# Overview of the bulk modulus, minimum optical phonon frequency and shear modulus of crystals that contain aluminium

I computed the bulk modulus, minimum optical phonon frequency and shear modulus of 10 crystals that contain aluminium at the SevenNet-0 level with SevenNet, and the table below summarizes the values.

```
crystal         structure  bulk modulus (GPa)  min. optical phonon at Γ (cm⁻¹)  shear modulus (GPa)
LuAl3O6                R3               189.6                            153.6                   98
Al4GaP5               I-4                82.3                            121.2                   30
Sc2AlGaO6           P-6m2               181.9                            120.8                   86
GdMn2AlAs            I4mm                88.3                            105.7                   24
Ba2LiAlO4          P4/mmm                78.5                             84.4                   34
Sc2Al3InCd3O12         Cm               150.8                             74.1                   37
Al5InAs6             Pmm2                61.9                             51.7                   29
AlAuTe2               R3m                44.7                             33.9                    8
Al2In2BiAs3           R3m                46.7                             30.3                   16
LaAl2BiO6          P4/mmm               197.6                           -137.8                  108
```

In general, the bulk modulus is higher where the shear modulus is higher, though not in every case. This does not hold for Ba2LiAlO4 and GdMn2AlAs. Although the shear modulus of Ba2LiAlO4 is higher (34 GPa compared with 24 GPa), its bulk modulus of 78.5 GPa is lower than the 88.3 GPa of GdMn2AlAs. In this set, the shear modulus is highest for LaAl2BiO6 and lowest for AlAuTe2.

The phonon frequencies in this table include negative values, and these represent imaginary frequencies. I read each of them as a sign that the structure is not stable in this form.